**Point defects in crystals that contain cadmium: maximum shift of a host atom and maximum gap near the Fermi level**

The table below lists the maximum shift of a host atom and maximum gap near the Fermi level of 8 point defects in crystals that contain cadmium. All values were calculated with HSE06 in the unnamed plane-wave code.

| crystal | crystal structure | defect | max. shift of a host atom (Å) | max. gap near the Fermi level (eV) |
|---|---|---|---|---|
| Al4CdP4Se | R3m | Al interstitial, cell of 41 atoms | 0.2 | 0.700 |
| Zn3Cd4SeS6 | R3m | Cd interstitial, cell of 43 atoms | 2.2 | 1.658 |
| CdSiSnO5 | C2/c | Si-on-Sn antisite, cell of 48 atoms | 0.3 | 3.912 |
| CdSnO3 | R3c | Sn-on-Cd antisite, cell of 40 atoms | 0.1 | 1.565 |
| Zn3CdHg3Te7 | R3m | Hg-on-Zn antisite (site 1 of 3), cell of 42 atoms | 0.2 | 0.692 |
| Cd2SeS | I-42d | He interstitial, cell of 41 atoms | 0.1 | 1.801 |
| Mg3Cd3Te2S4 | Pm | Cd-on-Mg antisite (site 1 of 3), cell of 48 atoms | 0.1 | 1.801 |
| ZnCd4Te4Se | I-4m2 | Te-on-Cd antisite (next to 2 Se and 2 Te), cell of 30 atoms | 0.4 | 0.718 |

Of the crystals in the table, the Si-on-Sn antisite in CdSiSnO5 has the largest maximum gap near the Fermi level, at 3.912 eV, and the Hg-on-Zn antisite in Zn3CdHg3Te7 has the smallest maximum gap near the Fermi level, at 0.692 eV. No clear tendency links the maximum shift of a host atom to the maximum gap near the Fermi level in these results. If the table is split, the 3 crystals that contain zinc give a mean maximum gap near the Fermi level of 1.023 eV, and the remaining crystals give 1.956 eV.